## Calculated lattice parameter a and density of crystals of space group P4mm that contain iridium

PBE calculations in Quantum ESPRESSO 7.5 give the lattice parameter a and density of the 6 crystals of space group P4mm that contain iridium listed here. The mean atomic mass is not a calculated result but follows from the formula.

\begin{tabular}{lrrr}
\hline
crystal & mean atomic mass (u) & a (Å) & density (g/cm³) \\
\hline
CuPtIrRu & 138 & 2.73 & 16.37 \\
AlCoIrW & 115 & 2.81 & 14.30 \\
AlCuIrRu & 96 & 2.88 & 11.87 \\
TiAlIrRu & 92 & 3.07 & 10.74 \\
TiAlCoIr & 82 & 3.00 & 10.00 \\
Al3CoNiIr & 65 & 2.94 & 8.62 \\
\hline
\end{tabular}

At 3.07 Å, the lattice parameter a of TiAlIrRu is the largest in the table. At 2.73 Å, that of CuPtIrRu is the smallest. Crystals with a larger lattice parameter a mostly have a lower density. Against this tendency, TiAlIrRu has a larger lattice parameter a than Al3CoNiIr (3.07 Å against 2.94 Å) and yet a higher density (10.74 g/cm³ against 8.62 g/cm³).